Crystals that contain hafnium: minimum direct gap and effective electron mass

The minimum direct gap and effective electron mass given here for 16 crystals that contain hafnium are computed values. They come from PBE calculations carried out with CP2K 2026.2. The crystal structures were relaxed beforehand with PBE+D3(BJ). The mean atomic mass is given for reference. It is obtained from the formula, not from the calculations.

```
crystal            minimum direct gap (eV)  electron mass (mₑ)  mean atomic mass (u)
ZrHf3Se4S4 (P3m1)                     0.67                0.50                    89
ZrHf3Se4S4 (Pm)                       0.67                0.45                    89
Hf4PtSe2S8 (Cm)                       0.86                0.90                    88
HfPt2S6 (C2/m)                        1.09                0.47                    85
Hf5SeS9 (P3m1)                        1.34                0.57                    84
HfPtS4 (P2/m)                         0.94                0.44                    84
Hf2BrN2Cl (R3m)                       2.52                0.96                    83
ZrHf3SeS7 (Cm)                        0.71                0.50                    78
Hf2SnS6 (P-3m1)                       1.71                0.49                    74
ZrHf2S6 (R-3)                         1.49                0.57                    71
ZrHf2S6 (P-3m1)                       1.48                0.59                    71
HfSnS4 (P3m1)                         1.76                0.55                    71
Hf2TiS6 (P-3m1)                       0.42                0.82                    66
HfCdCl6 (R3)                          3.73                1.42                    63
HfSb2H2O6 (P-3m1)                     3.04                0.53                    47
HfSiGe2O8 (Pmm2)                      2.61                0.35                    40
```

Of all crystals listed, HfCdCl6 has the largest effective electron mass (1.42 mₑ). HfSiGe2O8 has the smallest effective electron mass (0.35 mₑ). Mean atomic mass and effective electron mass show no clear relation in this table. Averaged over the 12 crystals that contain sulfur, the effective electron mass is 0.57 mₑ. Averaged over the rest, it is 0.81 mₑ. In mean atomic mass, HfPtS4 and Hf2BrN2Cl are almost the same, with 84 u and 83 u. In effective electron mass, they differ markedly, with 0.44 mₑ and 0.96 mₑ.